Results for crystals that contain lithium: Debye temperature and maximum atomic spin moment

We ran PBE calculations in the unnamed plane-wave code for 8 crystals that contain lithium, and the table shows the resulting Debye temperature and maximum atomic spin moment.

| crystal | elastic Debye temperature (K) | max. spin moment of an atom (μB) |
|---|---|---|
| Na2Li4MnCl8 (I4/mmm) | 287.40 | 4.37 |
| NaLi5MnCl8 (Immm) | 311.85 | 4.36 |
| Li6MnCl8 (Fm-3m) | 333.79 | 4.35 |
| Li2CuMo2O8 (P-1) | 411.79 | 0.58 |
| Li2CuWMoO8 (P1) | 412.31 | 0.59 |
| Li2MnF6 (P4_2/mnm) | 443.57 | 2.39 |
| LiNi3C (Pm-3m) | 446.61 | 0.18 |
| Li2TiCoO4 (C2/m) | 605.64 | 2.47 |

On the whole, Debye temperature and maximum atomic spin moment move in opposite directions here: a higher Debye temperature usually comes with a smaller maximum atomic spin moment. One exception is Li2TiCoO4. Its Debye temperature is higher than that of Li2CuMo2O8 (605.64 K against 411.79 K), yet its maximum atomic spin moment is larger (2.47 μB against 0.58 μB).

Li2MnF6 and LiNi3C have nearly the same Debye temperature (443.57 K and 446.61 K), but their maximum atomic spin moments clearly differ: 2.39 μB against 0.18 μB. The Debye temperature spans from 287.40 K for Na2Li4MnCl8 up to 605.64 K for Li2TiCoO4. Calculations of this kind do not show whether all of these crystals can actually be made, and some of them exist only on paper.